# Maximum atomic spin moment, maximum gap near the Fermi level and defect formation energy of point defects in crystals that contain nitrogen

Calculated values of the maximum atomic spin moment, maximum gap near the Fermi level and defect formation energy for 7 point defects in crystals that contain nitrogen are summarized below. The calculations used r2SCAN as implemented in the unnamed plane-wave code.

```
crystal     crystal structure                                      defect  max. spin moment of an atom (μB)  max. gap near the Fermi level (eV)  defect formation energy (eV)
Al4GaInN6                  Cm  Al vacancy (site 1 of 4), cell of 23 atoms                              0.53                                1.10                          9.55
Ge2SnN4                P2_1/m  Ge vacancy (site 1 of 2), cell of 27 atoms                              0.66                                0.43                          8.97
AlGa2N3                  Imm2                Ga vacancy, cell of 29 atoms                              0.51                                1.76                          7.42
GaAlN2                     Cm   N vacancy (site 4 of 6), cell of 35 atoms                              0.04                                2.42                          6.50
Sc3Al2GaN6                 R3   N vacancy (site 2 of 4), cell of 23 atoms                              0.08                                1.12                          4.61
AlN                  wurtzite            H interstitial, cell of 49 atoms                              0.46                                2.42                          2.98
ZnN6                       C2           Cl interstitial, cell of 29 atoms                              0.14                                3.33                          0.83
```

In general, the defect formation energy is lower where the maximum gap near the Fermi level is larger, with some exceptions. The Al vacancy in Al4GaInN6 runs against this trend. Its maximum gap near the Fermi level is larger than that of the Ge vacancy in Ge2SnN4 (1.10 eV against 0.43 eV), yet its defect formation energy is higher (9.55 eV against 8.97 eV). With almost equal maximum gaps near the Fermi level (1.10 eV for the Al vacancy in Al4GaInN6, 1.12 eV for the N vacancy in Sc3Al2GaN6), the two crystals still differ distinctly in defect formation energy: 9.55 eV against 4.61 eV. Among these crystals, the Cl interstitial in ZnN6 has the largest maximum gap near the Fermi level, 3.33 eV, and the Ge vacancy in Ge2SnN4 the smallest, 0.43 eV.